# Calculated ionisation energy and band gap of films that contain aluminium

The following table gives the ionisation energy and band gap for 13 films that contain aluminium. Every entry is the result of an HSE06@PBE calculation performed with GPAW. Before these calculations, I relaxed the structures with a different method, PBE.

| crystal | crystal structure | film | ionisation energy (eV) | band gap (eV) |
|---|---|---|---|---|
| AlIn4P5(100) | I-4 | 18.5 Å | 4.742 | 1.63 |
| AlGa2As2P(010) | Imm2 | 8.0 Å | 5.561 | 1.80 |
| AlGaSbAs(010) | Cm | 4.2 Å | 5.706 | 2.25 |
| Al2InAsP2(010) | – | 12 Å, As at the surface | 5.715 | 1.67 |
| RbAlO2(010) | Pna2_1 | 11.9 Å | 5.842 | 4.38 |
| AlGa4P5(100) | Imm2 | 7.8 Å | 5.907 | 2.03 |
| AlBiO3(001) | C2/m | 13.5 Å | 6.164 | 2.81 |
| AlN(0001) | P6_3/mmc | 10.4 Å | 6.203 | 4.45 |
| Al2InP3(100) | Cmc2_1 | 6.0 Å | 6.271 | 2.04 |
| LiAlS2(11-20) | R3m | 5.7 Å | 6.873 | 3.11 |
| Al5InN6(10-10) | P31m | 14.4 Å | 6.907 | 3.66 |
| Al2O3(0001) | R-3c | 6.6 Å | 8.175 | 6.59 |
| AlGaO3(10-11) | R-3 | 8.1 Å | 8.617 | 4.36 |

By and large, ionisation energy and band gap move in the same direction in this table. A counterexample: Al2InP3(100) (ionisation energy 6.271 eV, band gap 2.04 eV) and RbAlO2(010) (ionisation energy 5.842 eV, band gap 4.38 eV). The ionisation energy of Al2InP3(100) is higher, yet its band gap is smaller. No crystal in the table exceeds Al2O3(0001) in band gap (6.59 eV), and none falls below AlIn4P5(100) (1.63 eV). The ionisation energy hardly distinguishes RbAlO2(010) from AlGa4P5(100), being 5.842 eV and 5.907 eV respectively. Their band gap does: 4.38 eV for RbAlO2(010), 2.03 eV for AlGa4P5(100). I have separated the 5 crystals that contain phosphorus from the rest. Their mean band gap is 1.83 eV, against 3.95 eV for the others.